Calculated density of states near the Fermi level and mean nearest-neighbour distance of films with (110) faces

The table below gives the density of states near the Fermi level and mean nearest-neighbour distance of 16 films with (110) faces, as calculated with RPBE in SIESTA 5.4.2.

```
crystal            crystal structure                     film  DOS within 0.2 eV of the Fermi level (states/eV per atom)  mean nearest-neighbour distance (Å)
KNaAu2(110)                   P4/mmm                   10.7 Å                                                      0.202                               3.1631
AgAu(110)                     P4/mmm                   10.3 Å                                                      0.241                               2.9369
LaMg2Ag4Pb(110)                    –  10 Å, Pb at the surface                                                      0.286                               3.0291
Zn2NiPt(110)                       –   9 Å, Ni at the surface                                                      0.406                               2.5585
CrAu4(110)                      I4/m                    4.6 Å                                                      0.434                               2.7965
Li5Ga6Ru5Si4(110)                  –  11 Å, Si at the surface                                                      0.447                               2.5543
WMoSi4(110)                     C2/m                    8.9 Å                                                      0.477                               2.5706
AlNi(110)                          –  10 Å, Al at the surface                                                      0.522                               2.4666
Li5Ga6In4Ru5(110)                  –  11 Å, In at the surface                                                      0.538                               2.6210
Li5Ga6Ru5Ge4(110)                  –  11 Å, Ge at the surface                                                      0.545                               2.6023
Al3In2Ni5(110)                     –  10 Å, In at the surface                                                      0.581                               2.4784
Al3Ni5Sn2(110)                     –  10 Å, Sn at the surface                                                      0.596                               2.4794
CaLaMg2Ag4(110)                    –  10 Å, Ca at the surface                                                      0.620                               2.9659
Al3Fe2Ni5(110)                     –  10 Å, Fe at the surface                                                      0.721                               2.4635
LaYMg2Ag4(110)                     –   10 Å, Y at the surface                                                      0.747                               3.0574
LaMgAg2(110)                       –  10 Å, La at the surface                                                      0.846                               2.9947
```

When the crystals are compared by density of states near the Fermi level and by mean nearest-neighbour distance, no clear connection between the two is found. The mean density of states near the Fermi level is 0.292 states/eV per atom among the 3 crystals that contain gold and 0.564 states/eV per atom among the others. The density of states near the Fermi level ranges from 0.202 states/eV per atom for KNaAu2(110) to 0.846 states/eV per atom for LaMgAg2(110).